Crystals with the fcc structure: calculated Poisson's ratio, density of states near the Fermi level, volume per atom and elastic constant C11

The table below lists the Poisson's ratio, density of states near the Fermi level, volume per atom and elastic constant C11 of 7 crystals with the fcc structure, as calculated with PBEsol in GPAW.

| crystal | Poisson's ratio | DOS within 0.2 eV of the Fermi level (states/eV per atom) | volume per atom (Å³) | C11 (GPa) |
|---|---|---|---|---|
| Re | 0.2865 | 0.86 | 14.599 | 592.4 |
| Ru | 0.2485 | 1.05 | 13.367 | 520.0 |
| Mn | 0.2922 | 1.42 | 10.438 | 436.7 |
| Pt | 0.3965 | 1.78 | 15.053 | 350.6 |
| Sc | 0.3017 | 1.85 | 23.570 | 73.9 |
| Mg | 0.3164 | 0.47 | 22.616 | 46.7 |
| Li | 0.3212 | 0.50 | 20.355 | 16.2 |

At 592.4 GPa, the elastic constant C11 of Re is the highest in this set. That of Li, at 16.2 GPa, is the lowest. The data indicate that elastic constant C11 and Poisson's ratio tend to move in opposite directions. A higher elastic constant C11 is mostly accompanied by a lower Poisson's ratio. The tendency is not followed by Pt and Mg. Here Pt has the higher elastic constant C11, 350.6 GPa compared with 46.7 GPa, while its Poisson's ratio of 0.3965 is higher than the value of 0.3164 for Mg.